# Mean nearest-neighbour distance and band gap of crystals that contain strontium

To get a feel for how such data can be read, we start from a table of 10 crystals that contain strontium. Their mean nearest-neighbour distance and band gap were calculated with LDA in Quantum ESPRESSO. The mean atomic mass in the table is not a result of the calculations. It follows directly from the chemical formula.

| crystal | mean atomic mass (u) | mean nearest-neighbour distance (Å) | band gap (eV) |
|---|---|---|---|
| Sr3SnTe4 (Pm-3m) | 111.5 | 3.24 | 0.6 |
| Sr2FeI6 (Fm-3m) | 110.3 | 2.79 | 0.4 |
| SrCd2As2 (P-3m1) | 92.5 | 2.76 | 0.2 |
| SrClF (half-Heusler) | 47.4 | 2.74 | 5.8 |
| SrPd2Si2 (I4/mmm) | 71.3 | 2.60 | 0.0 |
| SrCaCu4Si4 (Cmmm) | 49.4 | 2.50 | 0.0 |
| SrLi2GeS4 (I-42m) | 37.8 | 2.36 | 1.8 |
| SrZrSO2 (P4/mmm) | 48.6 | 2.32 | 1.9 |
| SrCdO2 (P4/mmm) | 58.0 | 2.27 | 0.0 |
| SrPd2O6 (P-31m) | 44.1 | 2.00 | 0.0 |

If we sort the table by mean nearest-neighbour distance, Sr3SnTe4 comes out on top with 3.24 Å, and SrPd2O6 sits at the bottom with 2.00 Å. There is a clear trend between the mean atomic mass and the mean nearest-neighbour distance. On the whole, the crystals with a higher mean atomic mass also show a larger mean nearest-neighbour distance. We should not expect the rule to hold for every pair. For SrCdO2 and SrClF, the mean atomic mass values are 58.0 u and 47.4 u, so SrCdO2 has the higher one, but the mean nearest-neighbour distance values are 2.27 Å and 2.74 Å, and the mean nearest-neighbour distance of SrCdO2 is smaller.

With LDA, the calculated band gaps are usually somewhat below the measured ones.